Consider the 11 crystals of space group Cm in the table below, whose mean nearest-neighbour distance and density have been obtained from PBEsol calculations run in VASP 6.6.1. The mean atomic mass is fixed by the formula, so it is not among the calculated results.

| crystal | mean atomic mass (u) | mean nearest-neighbour distance (Å) | density (g/cm³) |
|---|---|---|---|
| Sn2Pb3Se3S2 | 116 | 2.8955 | 7.259 |
| In3Cu5O4 | 61 | 1.9163 | 6.467 |
| Cu2HgSnSeS3 | 78 | 2.3475 | 5.955 |
| Zn3Al2GaIn3O12 | 41 | 1.9535 | 5.943 |
| Ba3CdSiGe4 | 94 | 2.8191 | 5.820 |
| MgZnSn2O6 | 42 | 1.9974 | 5.799 |
| MgSnO3 | 38 | 2.0232 | 5.703 |
| TaNb2VO10 | 41 | 1.8540 | 5.201 |
| CoNiGeS4 | 45 | 2.2054 | 4.633 |
| Mg2Zn3O5 | 32 | 1.9699 | 4.550 |
| Li2AsPSe4 | 54 | 2.4104 | 4.513 |

Of all the crystals in the table, Sn2Pb3Se3S2 has the largest mean nearest-neighbour distance, 2.8955 Å, and TaNb2VO10 the smallest, 1.8540 Å. If we order the crystals by mean nearest-neighbour distance, the mean atomic mass mostly increases along the list, so a larger mean nearest-neighbour distance tends to come with a higher mean atomic mass. MgSnO3 and In3Cu5O4 go against this tendency. MgSnO3 has the larger mean nearest-neighbour distance (2.0232 Å against 1.9163 Å), yet its mean atomic mass is lower: 38 u against 61 u.